**Table of mean nearest-neighbour distance, density and band gap for crystals that contain oxygen**

This table contains 7 crystals that contain oxygen together with their mean nearest-neighbour distance, density and band gap, each calculated with PBE as implemented in VASP 6.6.1.

```
crystal    structure  mean nearest-neighbour distance (Å)  density (g/cm³)  band gap (eV)
ZrTiS3O         Amm2                               2.2652             3.76            0.0
PrTiSO2       P4/mmm                               2.2333             5.54            0.0
CuAg3O2         Ibam                               2.1369             7.68            0.0
ZnCu3O4        Pm-3m                               2.1351             6.83            0.0
Na2NbAgO4      P-6m2                               2.0676             4.30            0.0
TaCuO3          R-3c                               2.0162             8.58            0.7
BaMgBO3F         P-6                               1.7761             4.07            4.2
```

The band gap tends to decrease as the mean nearest-neighbour distance increases: crystals whose mean nearest-neighbour distance is larger mostly have a smaller band gap. With 2.2652 Å, the mean nearest-neighbour distance of ZrTiS3O is the largest in the set. With 1.7761 Å, that of BaMgBO3F is the smallest.